For 9 crystals of space group Immm that contain nitrogen, the lattice parameter b, volume per atom and formation energy were calculated with PBEsol using SIESTA. The results are tabulated below. The column for mean atomic mass came from the chemical formula alone, not from any calculation.

```
crystal,mean atomic mass (u),b (Å),volume per atom (Å³),formation energy (eV/atom)
ZrTi4N5,35.3,4.3067,9.92,-2.1418
YSc2N3,36.8,4.6340,12.29,-2.2416
Sc3In2N5,43.5,4.5818,11.89,-1.3914
Zr2VCN2,45.6,4.4164,11.10,-1.4759
Zr2NbCN2,52.6,4.5006,11.67,-1.6096
Zr2HfCN2,66.8,4.5755,12.03,-1.8360
TaNb2N3,68.1,4.3895,10.62,-1.3582
ZrHf4N5,87.5,4.5159,11.52,-2.1627
Hf3CN2,95.9,4.5338,11.73,-1.8493
```

YSc2N3 came out with the largest lattice parameter b (4.6340 Å), while ZrTi4N5 had the smallest lattice parameter b (4.3067 Å). Crystals with a larger volume per atom mostly had a larger lattice parameter b as well. One case ran the other way: Zr2NbCN2, with the larger volume per atom (11.67 Å³ against 11.52 Å³ for ZrHf4N5), had a lattice parameter b of 4.5006 Å, smaller than the 4.5159 Å of ZrHf4N5.